We calculated the mean nearest-neighbour distance and band gap of 8 crystals of space group R3 with PBE, using VASP. The table collects the results.

\begin{tabular}{lrr}
\hline
crystal & mean nearest-neighbour distance (Å) & band gap (eV) \\
\hline
Li2NbPO6 & 1.8196 & 3.1 \\
LuAl6GaO12 & 1.9017 & 4.6 \\
ScMn2SbO6 & 2.0423 & 0.8 \\
LuGaIn2O6 & 2.0791 & 2.0 \\
Na2Ta2S3O3 & 2.2067 & 1.2 \\
LaScBi2O6 & 2.2132 & 3.0 \\
Mn3FeSi4 & 2.2758 & 0.0 \\
FeCo3Si3Ge & 2.3219 & 0.0 \\
\hline
\end{tabular}

Crystals with a larger band gap mostly have a smaller mean nearest-neighbour distance. LaScBi2O6 and ScMn2SbO6 go against this. LaScBi2O6 has the larger band gap, 3.0 eV to 0.8 eV, while its mean nearest-neighbour distance of 2.2132 Å is larger than the 2.0423 Å of ScMn2SbO6. The mean nearest-neighbour distance ranges from 1.8196 Å for Li2NbPO6 up to 2.3219 Å for FeCo3Si3Ge. Calculated with PBE, band gaps are usually below the measured ones.